### Point defects in crystals that contain oxygen and their calculated distance to the site's neighbours and maximum gap near the Fermi level

We consider 16 point defects in crystals that contain oxygen. Their distance to the site's neighbours and maximum gap near the Fermi level, given in the table, are results of PBEsol calculations carried out in VASP.

| crystal | crystal structure | defect | mean distance to neighbours (Å) | max. gap near the Fermi level (eV) |
|---|---|---|---|---|
| Mg2Zn3O5 | Cm | 16.7% Au | 2.2405 | 0.871 |
| Li2NbBiO6 | R-3 | 25% Sn | 2.0717 | 1.488 |
| BaSrZrGeO6 | F-43m | La-doped, cell of 40 atoms | 2.7501 | 4.207 |
| MgZn3O4 | P3m1 | Al-doped, −2% biaxial strain in the (0001) plane, cell of 32 atoms | 1.8032 | 1.136 |
| SrHfO3 | I4/mcm | Y-doped, cell of 30 atoms | 2.6027 | 4.257 |
| HfTi3O8 | C222 | S-doped, cell of 36 atoms | 2.3493 | 1.344 |
| ZrO2 | Pnma | 6.25% N | 2.1429 | 2.851 |
| Sr2TaAlO6 | Fm-3m | S-doped, cell of 40 atoms | 2.2304 | 3.031 |
| BaZrB2O6 | R-3 | In-doped, cell of 40 atoms | 2.1450 | 4.245 |
| ZrTiPb2O6 | P4mm | Nb-doped, cell of 40 atoms | 1.9451 | 2.093 |
| Al2O3 | C2/m | N-doped, cell of 30 atoms | 1.8503 | 2.891 |
| TaNbO5 | Immm | Zr-doped, cell of 28 atoms | 2.0806 | 2.005 |
| ScTlMo2O8 | P-3m1 | 4.17% P | 2.2982 | 1.768 |
| Mg2ZnCdO4 | P3m1 | 6.25% Cl | 2.3816 | 0.692 |
| Li2SiO3 | Cmc2_1 | Ge-doped, cell of 36 atoms | 1.7658 | 4.669 |
| RbSn2P3O12 | R-3 | Pb-doped, cell of 36 atoms | 2.1593 | 2.502 |

The distance to the site's neighbours is largest for La-doped BaSrZrGeO6, which reaches 2.7501 Å, and smallest for Ge-doped Li2SiO3, which has 1.7658 Å. For these crystals, knowing the distance to the site's neighbours tells us little about the maximum gap near the Fermi level. The mean distance to the site's neighbours is 2.5277 Å among the 3 crystals that contain strontium and 2.0949 Å among the rest. For In-doped BaZrB2O6 and Pb-doped RbSn2P3O12, the distances to the site's neighbours are nearly equal (2.1450 Å, 2.1593 Å), whereas the maximum gaps near the Fermi level, 4.245 eV and 2.502 eV, differ markedly.